## Comparison of crystals that contain oxygen by band gap and mean nearest-neighbour distance

Runs with LDA in VASP 6.6.1 give the band gap and mean nearest-neighbour distance of 13 crystals that contain oxygen shown below. The atomic mass column needs no calculation. Each value derives from the formula.

| crystal | structure | band gap (eV) | mean atomic mass (u) | mean nearest-neighbour distance (Å) |
|---|---|---|---|---|
| CdHgO2 | P4/mmm | 0.000 | 86.2 | 2.362 |
| Hg2O | Pn-3m | 0.000 | 139.1 | 2.198 |
| TiSnO4 | I-4m2 | 2.384 | 38.4 | 1.970 |
| ZnSnO3 | R3c | 1.379 | 46.4 | 1.989 |
| BaSrO2 | Imma | 1.863 | 64.2 | 2.614 |
| CdO | P6_3/mmc | 0.000 | 64.2 | 2.205 |
| Ba3VGa3Si2O14 | P321 | 1.942 | 41.4 | 1.839 |
| LaYO3 | Pnma | 4.378 | 55.2 | 2.245 |
| Ba3VO5 | I4/mcm | 0.000 | 60.3 | 2.182 |
| AgRuO3 | Fd-3m | 0.000 | 51.4 | 2.012 |
| Hf3VO8 | Pmm2 | 0.000 | 59.5 | 1.982 |
| Rh2Bi2O7 | Fd-3m | 0.000 | 66.9 | 2.037 |
| La3GdO6 | P3m1 | 3.120 | 67.0 | 2.357 |

A higher mean atomic mass mostly goes with a larger mean nearest-neighbour distance. Not every pair follows the rule. The mean atomic mass of Hg2O is higher than that of BaSrO2, 139.1 u against 64.2 u, yet its mean nearest-neighbour distance, 2.198 Å, is smaller than that of BaSrO2, 2.614 Å. Compare also Rh2Bi2O7 with LaYO3: the higher mean atomic mass belongs to Rh2Bi2O7 at 66.9 u, against 55.2 u for LaYO3, yet Rh2Bi2O7 has the smaller mean nearest-neighbour distance, 2.037 Å against 2.245 Å.